Calculated lattice parameter a, lattice parameter b and electronic permittivity of crystals of space group Pna2_1

The table lists the lattice parameter a, lattice parameter b and electronic permittivity of 6 crystals of space group Pna2_1, calculated with PBEsol in Quantum ESPRESSO.

| crystal | a (Å) | b (Å) | electronic relative permittivity |
|---|---|---|---|
| BeSiN2 | 4.98 | 5.74 | 4.60 |
| SiO2 | 5.09 | 7.04 | 2.25 |
| ZnSiN2 | 5.24 | 6.24 | 5.17 |
| MgSiN2 | 5.28 | 6.47 | 4.41 |
| MgSiAs2 | 6.84 | 8.33 | 10.20 |
| LiInSe2 | 7.22 | 8.42 | 6.00 |

The highest electronic permittivity in the table belongs to MgSiAs2, at 10.20. The lowest electronic permittivity belongs to SiO2, at 2.25. Crystals with a larger lattice parameter a tend to have a higher electronic permittivity. The tendency does not hold for SiO2 and BeSiN2. The lattice parameter a of SiO2 is larger, 5.09 Å against 4.98 Å, but its electronic permittivity, 2.25, is lower than that of BeSiN2, 4.60.